Oxygen-doped crystals compared by maximum atomic spin moment and change in volume per atom

For 11 oxygen-doped crystals, the maximum atomic spin moment and change in volume per atom were calculated with r2SCAN in VASP, and the results are collected below.

| crystal | crystal structure | defect | max. spin moment of an atom (μB) | change in volume (%) |
|---|---|---|---|---|
| Al5GaN6 | P31m | O-doped, cell of 36 atoms | 0.3 | 1.017 |
| CuCSN | P6_3mc | O-doped, cell of 32 atoms | 0.3 | -0.251 |
| Zn3MoN4 | Pmn2_1 | O-doped, cell of 32 atoms | 0.7 | 0.296 |
| BeF2 | P3_121 | O-doped, cell of 27 atoms | 0.7 | 0.615 |
| CaF2 | fluorite | O-doped, cell of 24 atoms | 0.7 | 0.633 |
| BP | zinc blende | O-doped, cell of 54 atoms | 0.3 | -0.977 |
| Fe2N | P-31m | O-doped, cell of 27 atoms | 3.2 | 0.789 |
| Al5GaAs3P3 | P3m1 | O-doped, cell of 36 atoms | 0.1 | -2.040 |
| RbBr | rock salt | O-doped, cell of 32 atoms | 0.8 | -2.311 |
| CsH | CsCl type | O-doped, cell of 32 atoms | 0.5 | -1.255 |
| KCl | CsCl type | O-doped, cell of 32 atoms | 0.8 | -1.712 |

Of the crystals in the table, O-doped Al5GaN6 has the largest change in volume per atom, at 1.017 %, while O-doped RbBr has the smallest, at -2.311 %. The change in volume per atom does not follow the maximum atomic spin moment in any clear way here.